# Maximum atomic spin moment and gap between filled and empty levels of point defects in crystals that contain antimony from calculation

The table below lists the maximum atomic spin moment and gap between filled and empty levels of 8 point defects in crystals that contain antimony. I calculated all values with r2SCAN+rVV10 in VASP. The crystal structures used here had already been relaxed with PBE+D3(BJ).

| crystal | crystal structure | defect | max. spin moment of an atom (μB) | gap between filled and empty levels (eV) |
|---|---|---|---|---|
| Sb2S3 | Pnma | 4.17% P | 0.3 | 0.236 |
| SbOF | Pnma | Sb vacancy, cell of 23 atoms | 0.3 | 0.904 |
| Sb2Se3 | R-3m | Se vacancy (6-fold site), cell of 34 atoms | 0.0 | 0.000 |
| Sb2SeSI2 | P2_1/m | Ti-doped, cell of 24 atoms | 0.8 | 0.445 |
| SbSeI | Pnma | Se-on-I antisite, cell of 24 atoms | 0.3 | 0.078 |
| SbSI | Pnma | Se-doped, cell of 24 atoms | 0.4 | 0.000 |
| SbSBr | Pnma | Sb vacancy, cell of 23 atoms | 0.2 | 0.457 |
| Sb4S4I3Br | Pm | As-doped, cell of 24 atoms | 0.2 | 0.026 |

In this table I see no clear relation between the gap between filled and empty levels and the maximum atomic spin moment.